### Crystals that contain iron: Poisson's ratio and maximum zone-centre phonon frequency without LO shift

The Poisson's ratio and maximum zone-centre phonon frequency without LO shift shown for the following 8 crystals that contain iron were obtained by calculation, with WC as the method and SIESTA 5.4.2 as the code.

| crystal | structure | Poisson's ratio | max. phonon at Γ, no LO shift (cm⁻¹) |
|---|---|---|---|
| FeRuS4 | P2/m | 0.2148 | 489 |
| FeRuSe4 | P2/m | 0.2411 | 309 |
| TaFeSb | half-Heusler | 0.2848 | 278 |
| AlFeBi2O6 | R3 | 0.2872 | 679 |
| NbFeSb | half-Heusler | 0.3008 | 266 |
| VFeSb | half-Heusler | 0.3676 | 285 |
| Fe3Au | Cu3Au type | 0.3692 | 278 |
| FeAu3 | Cu3Au type | 0.4743 | 187 |

At 0.4743, the Poisson's ratio of FeAu3 is the highest in the set. At the other end is FeRuS4, with 0.2148. On the whole, the Poisson's ratio and the maximum zone-centre phonon frequency without LO shift move in opposite directions: a higher Poisson's ratio mostly goes with a lower maximum zone-centre phonon frequency without LO shift. Compare AlFeBi2O6 with FeRuSe4: the Poisson's ratio is 0.2872 for AlFeBi2O6 and 0.2411 for FeRuSe4, so AlFeBi2O6 has the higher Poisson's ratio. Its maximum zone-centre phonon frequency without LO shift, however, is higher, 679 cm⁻¹ against 309 cm⁻¹.